Calculated distance to the site's neighbours and change in volume per atom of point defects in crystals that contain carbon

The table summarizes r2SCAN results from the unnamed code for the distance to the site's neighbours and change in volume per atom of 20 point defects in crystals that contain carbon.

\begin{tabular}{lrrrr}
\hline
crystal & crystal structure & defect & mean distance to neighbours (Å) & change in volume (\%) \\
\hline
K2CO3 & C2/c & 25\% B & 1.358 & 1.13 \\
MoSi7C8 & R3m & 14.3\% Ga & 1.996 & 2.27 \\
GeC & wurtzite & Al-doped, cell of 48 atoms & 2.002 & 0.08 \\
TiMo2SiC4 & P3m1 & 8.33\% Ta & 2.054 & 0.43 \\
Si3Ge2C & Cm & 16.7\% B & 2.079 & 0.59 \\
MoSiC2 & P6\_3mc & 12.5\% Ta & 2.100 & 0.65 \\
TaSi5C6 & P3m1 & P-doped, cell of 48 atoms & 2.154 & 2.37 \\
Si3SnC4 & P-43m & Bi-doped, cell of 64 atoms & 2.158 & 0.49 \\
Nb2Cr2CN & P4mm & O-doped, cell of 24 atoms & 2.217 & 0.21 \\
CuCSN & R3m & 12.5\% Cd & 2.226 & 4.91 \\
Hf2CN4 & P-3m1 & Bi-doped, cell of 28 atoms & 2.234 & 2.56 \\
Nb4C3 & R-3m & B-doped, cell of 28 atoms & 2.270 & 0.53 \\
Ta3CN2 & Cm & O-doped, cell of 36 atoms & 2.270 & 0.09 \\
Hf3Nb2C5 & R-3m & N-doped, cell of 30 atoms & 2.317 & -0.21 \\
Si5Ge5C2 & Pm & Ga-doped, cell of 48 atoms & 2.324 & -0.28 \\
Si5Ge3SnC3 & Cm & 16.7\% P & 2.382 & -0.75 \\
Zr4CN3 & C2/m & 16.7\% S & 2.485 & 5.75 \\
Si10GeC & Cm & Mg-doped, cell of 36 atoms & 2.568 & 1.11 \\
CaB3C3 & R3m & Zr-doped, cell of 28 atoms & 2.590 & -2.03 \\
Y2CS & R-3m & P-doped, cell of 28 atoms & 2.717 & 2.27 \\
\hline
\end{tabular}

Among these crystals, P-doped Y2CS has the largest distance to the site's neighbours at 2.717 Å, while K2CO3 with 25% B has the smallest at 1.358 Å. For these crystals, the change in volume per atom and the distance to the site's neighbours appear to vary independently of each other.